## Density and mean nearest-neighbour distance of crystals that contain barium from calculation

I ran optPBE-vdW calculations in VASP for 8 crystals that contain barium, and the table gives the density and mean nearest-neighbour distance that came out of them.

| crystal | density (g/cm³) | mean nearest-neighbour distance (Å) |
|---|---|---|
| CsBaBr3 (Pnma) | 4.0 | 3.31 |
| BaTiO3 (Amm2) | 5.8 | 2.08 |
| BaGa3Cu (I4mm) | 6.1 | 2.76 |
| BaSiO3 (cubic perovskite) | 6.3 | 2.07 |
| Ba2LaRuO6 (R-3) | 6.3 | 2.18 |
| Ba2ZrSnO6 (Fm-3m) | 6.5 | 2.27 |
| BaSnO3 (cubic perovskite) | 6.9 | 2.27 |
| Ba2LuRuO6 (Fm-3m) | 7.4 | 2.20 |

I find the largest mean nearest-neighbour distance for CsBaBr3, 3.31 Å, and the smallest for BaSiO3, 2.07 Å. As far as this table goes, the mean nearest-neighbour distance does not follow the density in any recognisable way. Keep in mind that some of these crystals exist only on paper, and that these calculations do not show whether all of them can be made.